Calculated estimated Vickers hardness and formation energy for crystals of space group P3m1

For 10 crystals of space group P3m1 I computed the estimated Vickers hardness and formation energy with SevenNet-l3i5 in SevenNet 0.13.0, and the results are collected in the table below.

| crystal | estimated Vickers hardness (GPa) | formation energy (eV/atom) |
|---|---|---|
| Si4SnC5 | 17 | 0.0465 |
| AlGa2Sb2As | 3 | -0.2032 |
| InAlN2 | 10 | -0.5799 |
| GaIn2Sb3 | 2 | -0.1114 |
| GaInAsN | 4 | -0.0664 |
| AlGa4InSb6 | 2 | -0.1239 |
| Al6As5P | 5 | -0.5270 |
| AlInSbP | 4 | -0.2437 |
| GaB2SbP2 | 8 | 0.0355 |
| SiGe | 6 | 0.0121 |

The formation energy is highest for Si4SnC5, at 0.0465 eV/atom, and lowest for InAlN2, at -0.5799 eV/atom. Sorting by estimated Vickers hardness tells little about the formation energy here, as the two do not appear to be related. As with any calculation of this kind, it remains open whether all of these crystals can be made, and some of them exist only on paper.